The table below lists substitution energy, distance to the site's neighbours and gap between filled and empty levels for 6 nitrogen-doped crystals that contain phosphorus, calculated with PBE in the unnamed code.

| crystal | crystal structure | defect | substitution energy (eV) | mean distance to neighbours (Å) | gap between filled and empty levels (eV) |
|---|---|---|---|---|---|
| Al2P3H3O9 | P6_3/m | N-doped, cell of 34 atoms | 5.2 | 1.61 | 0.94 |
| GaAlP2 | R3m | N-doped, cell of 28 atoms | 0.3 | 1.97 | 0.66 |
| Al4SbAs2P | P-42m | N-doped, cell of 64 atoms | 0.6 | 2.04 | 0.42 |
| In2PO5 | P-1 | N-doped, cell of 32 atoms | 4.3 | 1.61 | 0.37 |
| Ga3As2P | Cm | N-doped, cell of 36 atoms | 1.4 | 2.09 | 0.11 |
| Ca4P2O | I4/mmm | N-doped, cell of 35 atoms | 4.9 | 2.27 | 0.00 |

Of all entries, N-doped Al2P3H3O9 has the largest gap between filled and empty levels (0.94 eV) and N-doped Ca4P2O the smallest (0.00 eV). As a tendency, the crystals whose distance to the site's neighbours is larger show a smaller gap between filled and empty levels. One departure from this concerns N-doped GaAlP2 and N-doped In2PO5. Although the distance to the site's neighbours of N-doped GaAlP2 is larger, at 1.97 Å against 1.61 Å, its gap between filled and empty levels is larger, at 0.66 eV against 0.37 eV. The mean gap between filled and empty levels is 0.67 eV among the 3 crystals that contain aluminium and 0.16 eV among the remainder. Each defect is neutral. Atoms added or removed are exchanged with the pure elements, and the energies refer to this.